**Elastic constant C44, mean nearest-neighbour distance and c-axis Drude plasma energy of crystals that contain platinum from calculation**

We calculated the elastic constant C44, mean nearest-neighbour distance and c-axis Drude plasma energy of 9 crystals that contain platinum with PBEsol in the unnamed code, and the table collects the results.

\begin{tabular}{lrrrr}
\hline
crystal & structure & C44 (GPa) & mean nearest-neighbour distance (Å) & c-axis Drude plasma energy (eV) \\
\hline
PdPtTe4 & P-3m1 & 32.23 & 2.70 & 4.88 \\
Cu2AgPt & I-4m2 & 62.66 & 2.66 & 6.63 \\
Al2CuPt & P4/mmm & 93.21 & 2.62 & 7.89 \\
PtRu2 & CdI2 type & 143.02 & 2.61 & 6.13 \\
Cu2PtRh & I4/mmm & 108.04 & 2.60 & 4.93 \\
AlCu2Pt & P-3m1 & 61.45 & 2.57 & 4.39 \\
Al3PtRhRu & P4mm & 110.20 & 2.56 & 3.77 \\
Al3NiPt & P3m1 & 82.82 & 2.47 & 4.38 \\
PtSnO2 & R-3m & 17.58 & 2.06 & 2.48 \\
\hline
\end{tabular}

Comparing any two crystals, the one with the higher c-axis Drude plasma energy usually has the larger mean nearest-neighbour distance too. The tendency does not hold for Al2CuPt and PdPtTe4. Although Al2CuPt has the higher c-axis Drude plasma energy, 7.89 eV compared with 4.88 eV, its mean nearest-neighbour distance of 2.62 Å is smaller than the 2.70 Å of PdPtTe4. Among these crystals, PtSnO2 has the lowest c-axis Drude plasma energy, 2.48 eV, while that of Al2CuPt is highest, 7.89 eV. The 4 crystals that contain copper have a mean c-axis Drude plasma energy of 5.96 eV, the others one of 4.33 eV.